Let me start with what is in the table: 13 crystals of space group R3m that contain phosphorus and their Debye temperature, elastic constant C44, longitudinal speed of sound and band gap, each value from an unnamed-code calculation with PBEsol.

```
crystal      elastic Debye temperature (K)  C44 (GPa)  longitudinal speed of sound (km/s)  band gap (eV)
Ga5AsP4                                409      45.18                               5.821           1.25
Rb4CdAsP                               141       4.67                               2.711           0.58
GaIn4P5                                312      30.46                               4.966           0.47
Ga3B2P5                                548      60.85                               7.139           0.41
Al4SbAs2P                              371      32.35                               5.742           0.39
B5SbAs3P                               658     108.97                               7.596           0.37
GaBP2                                  607      73.26                               7.600           0.29
Al3B2AsP4                              568      47.88                               7.739           0.24
AlIn3Sb3P                              228      20.18                               3.955           0.22
AlB3As2P2                              526      29.93                               7.096           0.00
Ga7Sb2As2P3                            332      35.98                               4.941           0.00
In5Sb3P2                               216      20.43                               3.826           0.00
Al5AsP3N                               456      37.46                               7.076           0.00
```

Broadly, crystals with a higher longitudinal speed of sound also have a higher Debye temperature, though not every pair follows this. Take Al3B2AsP4 and B5SbAs3P, though. The longitudinal speed of sound of Al3B2AsP4 is higher, 7.739 km/s to 7.596 km/s, but its Debye temperature, at 568 K, is lower than the 658 K of B5SbAs3P. Averaging the Debye temperature over the 5 crystals that contain boron gives 581 K. Over the others it gives 308 K. If we look down the Debye temperature column, B5SbAs3P has the highest Debye temperature, 658 K, while Rb4CdAsP has the lowest Debye temperature, 141 K.

These are calculations, so they do not show whether every crystal here can be made. A few exist only on paper.